# Comparison of cadmium-doped crystals by distance to the site's neighbours and change in volume per atom

We calculate distance to the site's neighbours and change in volume per atom for 11 cadmium-doped crystals with PET-OMAD-S, using UPET, and list them below.

```
crystal	crystal structure	defect	mean distance to neighbours (Å)	change in volume (%)
PdBi	NiAs type	Cd-doped, cell of 32 atoms	2.813	-0.77
InAuTe2	P3m1	Cd-doped, cell of 36 atoms	2.850	-0.55
AlIn4Sb4As	R3m	Cd-doped, cell of 30 atoms	2.762	-0.24
Cu2HgSnS4	I-42m	Cd-doped, cell of 32 atoms	2.526	-0.13
GaSb	wurtzite	Cd-doped, cell of 36 atoms	2.743	0.88
Ti2ZnPd	P4/mmm	Cd-doped, −1% biaxial strain in the (001) plane, cell of 32 atoms	2.896	0.99
Nb2GaC	P6_3/mmc	Cd-doped, cell of 32 atoms	3.001	1.03
Zn3P2	P4_2/nmc	Cd-doped, cell of 40 atoms	2.583	1.21
ZnCu2GeTe4	I-4	Cd-doped, cell of 32 atoms	2.767	1.31
Al2In	CdI2 type	Cd-doped, cell of 27 atoms	3.069	1.48
Cu2S3O12	R-3	Cd-doped, cell of 34 atoms	2.259	3.39
```

Knowing the change in volume per atom of a crystal here says little about its distance to the site's neighbours. Of the crystals listed, 3 contain copper. Their mean change in volume per atom is 1.52 %, that of the others 0.50 %. The largest change in volume per atom belongs to Cd-doped Cu2S3O12 (3.39 %), the smallest to Cd-doped PdBi (-0.77 %).